Computed Young's modulus, lattice parameter a and elastic constant C11 for a set of crystals of space group R-3

Each row of the table corresponds to one of 10 crystals of space group R-3 and gives its Young's modulus, lattice parameter a and elastic constant C11. The values were calculated with rVV10 using the unnamed plane-wave code.

| crystal | Young's modulus (GPa) | a (Å) | C11 (GPa) |
|---|---|---|---|
| SiSbTe3 | 35.5 | 7.3450 | 61.2 |
| InGeTe3 | 33.0 | 7.2950 | 63.5 |
| MnGeTe3 | 36.6 | 6.9963 | 77.8 |
| CdAsSe3 | 36.9 | 6.7358 | 72.4 |
| CdPSe3 | 39.8 | 6.6361 | 77.1 |
| MgAsSe3 | 41.1 | 6.5966 | 80.2 |
| ScSiSe3 | 47.9 | 6.5693 | 98.3 |
| Cu2SnCl6 | 24.1 | 6.3956 | 46.0 |
| Cu2GeCl6 | 26.6 | 6.2662 | 52.1 |
| La2MnCdO6 | 97.6 | 5.8513 | 222.1 |

A higher elastic constant C11 mostly goes together with a higher Young's modulus in this set, with some exceptions. An example that runs the other way is InGeTe3, whose elastic constant C11 of 63.5 GPa is higher than the 61.2 GPa of SiSbTe3, while its Young's modulus, 33.0 GPa, is lower than the 35.5 GPa found for SiSbTe3. For the 3 crystals that contain cadmium, the mean Young's modulus comes to 58.1 GPa, against 35.0 GPa for the other entries.